Entries: 6 point defects in crystals that contain tellurium. For each, change in volume per atom and distance to the site's neighbours as calculated with SCAN (GPAW 26.7.0).

\begin{tabular}{lrrrr}
\hline
crystal & crystal structure & defect & change in volume (\%) & mean distance to neighbours (Å) \\
\hline
MgZnCd2Te4 & I-4 & 25\% Bi & 1.04 & 2.80 \\
CdTe & wurtzite & 25\% Ga & -1.73 & 2.74 \\
ZnHg3Te4 & P-43m & 16.7\% Al & 0.23 & 2.70 \\
Zn2TeS & P3m1 & 25\% Al & 2.79 & 2.68 \\
GeSnTeSe & Pmm2 & 12.5\% Cu, −0.75\% biaxial strain in the (001) plane & -0.33 & 2.64 \\
B2Te5 & I4/m & 25\% Zn & 0.78 & 2.58 \\
\hline
\end{tabular}

Range of distance to the site's neighbours: from 2.58 Å for B2Te5 with 25% Zn to 2.80 Å for MgZnCd2Te4 with 25% Bi. The table gives no clear link between change in volume per atom and distance to the site's neighbours. The 3 crystals that contain zinc average 2.73 Å in distance to the site's neighbours. The others average 2.65 Å.